## Shear modulus and minimum optical phonon frequency of crystals of space group C2/m

Using UPET 0.3.1 with PET-MAD-S 1.6, shear modulus and minimum optical phonon frequency were calculated for 11 crystals of space group C2/m. The table gives the results.

```
crystal     shear modulus (GPa)  min. optical phonon at Γ (cm⁻¹)
Ti2Ag5F13                  15.7                            39.19
Pb7Se5S2                   23.5                            30.38
Ga6SbPSe4                  26.9                            12.79
LuZrAu4                    42.7                            68.39
WMo6                      102.1                            95.89
TaW6                      116.6                           110.65
Nb3CN2                    125.2                           -88.97
Zr2Ti3N5                  142.4                           179.46
NbW2Si6                   166.0                           130.58
Ti3CN2                    167.9                           212.34
Hf3Ti2NbC6                178.7                           110.95
```

A higher minimum optical phonon frequency tends to come with a higher shear modulus in this set. Ti2Ag5F13 and Nb3CN2 go against this: Ti2Ag5F13 has the higher minimum optical phonon frequency (39.19 cm⁻¹ against -88.97 cm⁻¹), yet its shear modulus is lower, 15.7 GPa against 125.2 GPa. The shear modulus ranges from 15.7 GPa for Ti2Ag5F13 to 178.7 GPa for Hf3Ti2NbC6. Averaged over the 3 crystals that contain carbon, the shear modulus is 157.3 GPa, against 79.5 GPa for the rest.

Reading the phonon frequencies, a minus sign marks an imaginary mode, and an imaginary mode means the structure is unstable in this form.